For 6 crystals that contain carbon, the electron mean free path at 300 K, basal-plane phonon-limited resistivity at 300 K, elastic constant C13 and bulk modulus given here were calculated with r2SCAN, using the unnamed code.

| crystal | electron mean free path at 300 K (nm) | basal-plane phonon-limited resistivity at 300 K (μΩ cm) | C13 (GPa) | bulk modulus (GPa) |
|---|---|---|---|---|
| NbAlWC (P-6m2) | 7.1 | 17.26 | 155.7 | 206.6 |
| HfTiC2 (P4/mmm) | 16.4 | 18.96 | 111.8 | 247.1 |
| HfNbCN (P3m1) | 15.1 | 32.80 | 127.0 | 284.4 |
| WMoC (R3m) | 6.6 | 11.89 | 226.0 | 316.2 |
| VWC2 (P-6m2) | 2.1 | 52.52 | 160.2 | 342.8 |
| TaW2C3 (P-6m2) | 5.7 | 20.43 | 159.2 | 365.7 |

- With 365.7 GPa, TaW2C3 shows the highest bulk modulus of the set, while NbAlWC, with 206.6 GPa, shows the lowest.
- A tendency can be seen for the electron mean free path at 300 K to be shorter in those crystals whose bulk modulus is higher.
- An exception is HfTiC2 compared with NbAlWC: its bulk modulus is higher, 247.1 GPa against 206.6 GPa, yet its electron mean free path at 300 K, 16.4 nm, is longer than the 7.1 nm of NbAlWC.